Crystals of space group R3m: calculated formation energy and minimum direct gap

The table below lists the formation energy and minimum direct gap of 11 crystals of space group R3m, which I calculated with PBEsol in VASP 6.6.1. Unlike the other columns, the mean atomic mass came from the formula alone.

| crystal | formation energy (eV/atom) | mean atomic mass (u) | minimum direct gap (eV) |
|---|---|---|---|
| Al7BP8 | -0.443 | 27.97 | 1.00 |
| Al2Ga3N5 | -0.967 | 33.32 | 2.30 |
| Al7InP8 | -0.516 | 34.47 | 1.96 |
| Sc2Al3In2N7 | -1.042 | 35.61 | 1.52 |
| MgZn4O5 | -1.724 | 36.58 | 0.90 |
| SrZrO2 | -2.501 | 52.71 | 0.67 |
| Sn4TeS7 | -0.369 | 68.91 | 0.25 |
| Zn4Te3Se | -0.447 | 90.41 | 0.63 |
| BaSrAsI | -1.528 | 106.69 | 1.26 |
| LiAuI2 | -0.693 | 114.43 | 0.52 |
| Pb7Se3S4 | -0.545 | 129.68 | 0.17 |

In terms of minimum direct gap, Al2Ga3N5 was at the top with 2.30 eV and Pb7Se3S4 at the bottom with 0.17 eV. Crystals with a higher mean atomic mass mostly had a smaller minimum direct gap. BaSrAsI and SrZrO2 did not fit this. The mean atomic mass of BaSrAsI was higher (106.69 u against 52.71 u), but its minimum direct gap was larger, 1.26 eV against 0.67 eV. For the 4 crystals that contain aluminium, the minimum direct gap averaged 1.69 eV, compared with 0.63 eV for the remaining ones.